**Table of change in volume per atom, distance to the site's neighbours and density of states near the Fermi level for point defects in crystals that contain niobium**

The table below lists the change in volume per atom, distance to the site's neighbours and density of states near the Fermi level of 10 point defects in crystals that contain niobium, which we calculate with r2SCAN+rVV10 in the unnamed code.

| crystal | crystal structure | defect | change in volume (%) | mean distance to neighbours (Å) | DOS within 0.4 eV of the Fermi level (states/eV per atom) |
|---|---|---|---|---|---|
| NbWSe4 | P-6m2 | Cr-doped, cell of 24 atoms | -0.673 | 2.53 | 0.200 |
| Ta4NbC4 | I4/m | N-doped, cell of 36 atoms | -0.360 | 2.22 | 0.319 |
| Ta2Nb2C3 | R3m | Mn-doped, cell of 28 atoms | -1.092 | 2.11 | 0.325 |
| Zr2NbMoN4 | Pmm2 | Pb-doped, cell of 32 atoms | 2.788 | 2.48 | 0.333 |
| NbC | rock salt | Cr-doped, cell of 32 atoms | -0.888 | 2.19 | 0.367 |
| NbMoS4 | Cm | Bi-doped, cell of 36 atoms | 1.554 | 3.00 | 0.376 |
| Nb4Sn3 | I4/mmm | Ga-doped, cell of 35 atoms | -0.845 | 3.13 | 0.535 |
| Nb4WMo3 | P4/mmm | Cr-doped, cell of 32 atoms | -0.676 | 2.75 | 0.701 |
| Nb3Ir | Pm-3n | Co-doped, cell of 32 atoms | -0.595 | 2.85 | 0.719 |
| Nb2Ni | I4/mcm | Mo-doped, cell of 24 atoms | -0.694 | 2.96 | 0.982 |

In this table, distance to the site's neighbours and change in volume per atom show no clear relation. A mean change in volume per atom of 1.222 % holds for the 3 crystals that contain molybdenum, against -0.735 % for the remaining ones.